Crystals of four elements and their calculated formation energy, volume per atom and maximum atomic spin moment

For 11 crystals of four elements, the formation energy, volume per atom and maximum atomic spin moment were calculated with PBE, using VASP. The results are given in the table below. The mean atomic masses are obtained from the formulas, not from the calculations.

```
crystal              formation energy (eV/atom)  mean atomic mass (u)  volume per atom (Å³)  max. spin moment of an atom (μB)
Fe3Pt3SbAs2 (P-62m)                        0.06                 113.8                  15.7                              2.67
La2MgCo4Ge4 (Cmcm)                        −0.56                  75.3                  17.7                              0.00
Ca3Co2Pt2P4 (P-3m1)                       −0.93                  68.4                  18.6                              0.18
Co3PdSiGe (Pmma)                          −0.24                  64.0                  12.4                              1.10
Nb3NiRu2C3 (Pmma)                         −0.05                  64.0                  11.7                              0.00
Ba2Fe2CuP4 (Ibam)                         −0.70                  63.8                  21.3                              1.46
YNi2AsC (Cmcm)                            −0.43                  58.6                  14.0                              0.00
Nb3Al2NiC (Fd-3m)                         −0.57                  57.6                  14.3                              0.00
TiNbSn2O6 (P4/mmm)                        −2.09                  47.4                  12.9                              0.09
HfTi2VO8 (P2)                             −2.98                  37.8                  12.2                              0.91
CaZnFe4O8 (R3m)                           −1.48                  32.6                  11.3                              3.47
```

Knowing the formation energy of a crystal in this table gives no clear indication of its maximum atomic spin moment. The mean maximum atomic spin moment is 2.53 μB for the 3 crystals that contain iron and 0.29 μB for the others. The densities obtained with PBE are usually slightly too low, because the volumes it gives are slightly larger than measured. Whether all of these crystals can actually be made is not settled by calculations of this kind, and some exist only on paper.